We calculate density of states near the Fermi level and work function for 12 films that contain aluminium with PBEsol, using GPAW, and list them below.

| crystal | crystal structure | film | DOS within 0.2 eV of the Fermi level (states/eV per atom) | work function (eV) |
|---|---|---|---|---|
| TiAlCo(001) | – | 8 Å, Ti at the surface | 1.14 | 3.8 |
| AlCo(001) | P2_13 | 13.6 Å | 1.06 | 4.6 |
| Ti2AlIr2Si3(010) | – | 9 Å, Al at the surface | 0.83 | 4.3 |
| AlNiPt(110) | – | 8 Å, Ni at the surface | 0.70 | 5.0 |
| Al3CoNi2(10-10) | P-3m1 | 3.5 Å | 0.60 | 4.3 |
| AlNi(11-20) | R-3m | 9.5 Å | 0.59 | 4.4 |
| Mg2AlIn(110) | – | 9 Å, Al at the surface | 0.52 | 4.0 |
| Al5Co(001) | P2/m | 19.4 Å | 0.49 | 4.1 |
| Al3Cu2(0001) | P-3m1 | 10.0 Å | 0.47 | 4.3 |
| Al3Ga2(010) | Immm | 10.3 Å | 0.45 | 4.3 |
| MgAl5(010) | C2/m | 8.8 Å | 0.44 | 3.7 |
| Al2Cu3(001) | – | 10 Å, Al at the surface | 0.32 | 4.5 |

The largest work function belongs to AlNiPt(110) (5.0 eV), the smallest to MgAl5(010) (3.7 eV). In this set, densities of states near the Fermi level do not follow work functions in any clear way. Splitting the table gives a mean work function of 4.6 eV for the 3 crystals that contain nickel and 4.2 eV for the rest.